Calculations with PET-MAD-S 1.6 in UPET 0.3.1 were performed for 12 films with (110) faces, and the resulting mean nearest-neighbour distance and surface energy are collected in the table below.

```
crystal         crystal structure    film  mean nearest-neighbour distance (Å)  surface energy (J/m²)
TlI(110)                rock salt   7.6 Å                                 3.46                    0.2
PbSe(110)               rock salt  17.5 Å                                 2.90                    0.3
AgSn2(110)                 I4/mmm   6.8 Å                                 2.90                    0.5
LuAuSn(110)          half-Heusler   9.3 Å                                 2.81                    1.4
Ir(110)                       fcc   5.5 Å                                 2.56                    3.1
TiVSi2Ge2(110)               F222   4.2 Å                                 2.45                    1.3
VMn(110)                CsCl type   4.0 Å                                 2.35                    3.5
YSc4N5(110)                  I4/m  10.2 Å                                 2.12                    2.0
Sc3AlInN5(110)               I4mm   4.5 Å                                 2.09                    1.2
BAs(110)              zinc blende  10.2 Å                                 2.04                    1.6
NbC(110)              zinc blende   3.4 Å                                 2.00                    2.2
SrB6(110)                   Pm-3m  14.8 Å                                 1.87                    3.3
```

The largest mean nearest-neighbour distance in the table is found for TlI(110) (3.46 Å), the smallest for SrB6(110) (1.87 Å). As a rule, the crystals with the larger mean nearest-neighbour distance are those with the lower surface energy. Ir(110) and Sc3AlInN5(110) run against this tendency. Although Ir(110) has the larger mean nearest-neighbour distance (2.56 Å, compared with 2.09 Å for Sc3AlInN5(110)), its surface energy of 3.1 J/m² is higher than the 1.2 J/m² of Sc3AlInN5(110).